## Calculated Fermi velocities across crystals of space group Cmmm

Calculations with LDA in Quantum ESPRESSO supply the Fermi velocities of the 9 crystals of space group Cmmm gathered in the following table. All structures had first been relaxed with PBEsol. Unlike the other columns, the mean atomic mass comes from the formula, not from the calculations.

```
crystal	mean atomic mass (u)	mean Fermi velocity (×10⁵ m/s)
CaGe2	62	7.6
AgMo	102	5.6
NiCu3	62	5.5
Cu3Ir	96	5.2
TiSi	38	4.4
Fe2PdPt	103	4.3
FeCo	57	3.4
Co2NiPt	93	3.2
Co2NiPd	71	3.1
```

With 7.6 ×10⁵ m/s, CaGe2 has the highest Fermi velocity in the table, and Co2NiPd has the lowest, at 3.1 ×10⁵ m/s. Within this set, knowing the mean atomic mass gives no clear indication of the Fermi velocity. Splitting the table, the 3 crystals that contain cobalt average 3.2 ×10⁵ m/s in Fermi velocity, and the rest 5.4 ×10⁵ m/s.